The table lists the transverse speed of sound and density of 8 crystals that contain lead, calculated with LDA in GPAW 26.7.0.

```
crystal	transverse speed of sound (km/s)	density (g/cm³)
Pb2SeS (P4/mmm)	2.0	8.3
BaPbO3 (cubic perovskite)	2.9	8.6
SnPb (P4/mmm)	1.1	9.9
LaPd2Pb (P4/mmm)	1.4	11.1
TaPbNO2 (P4/mmm)	3.2	11.2
LaPdPb2 (P4/mmm)	1.6	11.2
HfPdPb (half-Heusler)	2.1	13.0
Pd3Pb (Cu3Au type)	2.1	13.7
```

Density: maximum 13.7 g/cm³ (Pd3Pb), minimum 8.3 g/cm³ (Pb2SeS). No clear link between density and transverse speed of sound is visible here.